Calculated maximum atomic spin moment, Fermi velocity and degree of spin polarisation near the Fermi level for crystals of two elements

I ran optB86b-vdW calculations in VASP on 8 crystals of two elements, and the table below collects their maximum atomic spin moment, Fermi velocity and degree of spin polarisation near the Fermi level. The geometries come from an earlier relaxation with PBEsol. The column for mean atomic mass is derived from each formula, not computed.

\begin{tabular}{lrrrrr}
\hline
crystal & structure & max. spin moment of an atom (μB) & mean Fermi velocity (×10⁵ m/s) & degree of spin polarisation (\%) & mean atomic mass (u) \\
\hline
FePt3 & R-3m & 2.86 & 4.4 & 2 & 160 \\
Fe3Ni & Cmmm & 2.38 & 2.8 & 7 & 57 \\
Fe3Ni & Cu3Au type & 1.89 & 2.4 & 14 & 57 \\
FePd3 & R-3m & 2.96 & 3.6 & 24 & 94 \\
FeNi & C2/m & 2.48 & 2.6 & 55 & 57 \\
Ni3Pt & Cu3Au type & 0.66 & 2.5 & 59 & 93 \\
FePd & C2/m & 2.83 & 3.8 & 60 & 81 \\
MnCo & CsCl type & 2.72 & 3.0 & 79 & 57 \\
\hline
\end{tabular}

Crystals with a higher Fermi velocity mostly have a larger maximum atomic spin moment as well, though not in every case. FePt3 and FePd3 do not fit the tendency. With 4.4 ×10⁵ m/s against 3.6 ×10⁵ m/s, FePt3 has the higher Fermi velocity, while its maximum atomic spin moment of 2.86 μB is smaller than the 2.96 μB of FePd3. I find the highest Fermi velocity for FePt3 (4.4 ×10⁵ m/s) and the lowest for Fe3Ni (Cu3Au type) (2.4 ×10⁵ m/s). Averaged over the 4 crystals that contain nickel, the Fermi velocity is 2.6 ×10⁵ m/s, against 3.7 ×10⁵ m/s for the rest.